# Films that contain lithium and their calculated electron affinity and band gap

Listed below are the electron affinity and band gap of 12 films that contain lithium. The values were calculated with Quantum ESPRESSO 7.5 at the PBE level.

<table>
<tr><th>crystal</th><th>crystal structure</th><th>film</th><th>electron affinity (eV)</th><th>band gap (eV)</th></tr>
<tr><td>Li4BrCl3(11-20)</td><td>R-3m</td><td>7.4 Å</td><td>1.84</td><td>4.7</td></tr>
<tr><td>LiTaO3(0001)</td><td>R-3</td><td>14.5 Å</td><td>2.19</td><td>4.5</td></tr>
<tr><td>LiI(110)</td><td>rock salt</td><td>6.4 Å</td><td>2.34</td><td>3.2</td></tr>
<tr><td>Li3Sb(0001)</td><td>P6_3/mmc</td><td>16.7 Å</td><td>2.36</td><td>0.8</td></tr>
<tr><td>LiAlO2(001)</td><td>P4_12_12</td><td>7.9 Å</td><td>2.52</td><td>3.8</td></tr>
<tr><td>LiCuHBr(11-20)</td><td>R3m</td><td>7.5 Å</td><td>2.58</td><td>2.5</td></tr>
<tr><td>Li2ScBiS4(010)</td><td>C2/m</td><td>3.8 Å</td><td>2.95</td><td>2.9</td></tr>
<tr><td>LiBC(11-20)</td><td>P6_3/mmc</td><td>8.2 Å</td><td>3.35</td><td>1.2</td></tr>
<tr><td>LiP5(100)</td><td>Pna2_1</td><td>15.7 Å</td><td>3.80</td><td>0.8</td></tr>
<tr><td>LiInTe2(110)</td><td>I-42d</td><td>6.9 Å</td><td>3.83</td><td>1.7</td></tr>
<tr><td>Li3Al2GaO6(10-10)</td><td>P31m</td><td>9.3 Å</td><td>3.83</td><td>2.1</td></tr>
<tr><td>LiGaO2(110)</td><td>P4/mmm</td><td>8.5 Å</td><td>4.95</td><td>0.8</td></tr>
</table>

Crystals with a larger electron affinity tend to show a smaller band gap. This tendency is not followed by Li3Al2GaO6(10-10) and Li3Sb(0001). Although the electron affinity of Li3Al2GaO6(10-10) is larger (3.83 eV against 2.36 eV), its band gap of 2.1 eV is larger than the 0.8 eV of Li3Sb(0001). LiI(110) and Li3Sb(0001) have nearly the same electron affinity (2.34 eV and 2.36 eV) but clearly different band gaps (3.2 eV and 0.8 eV).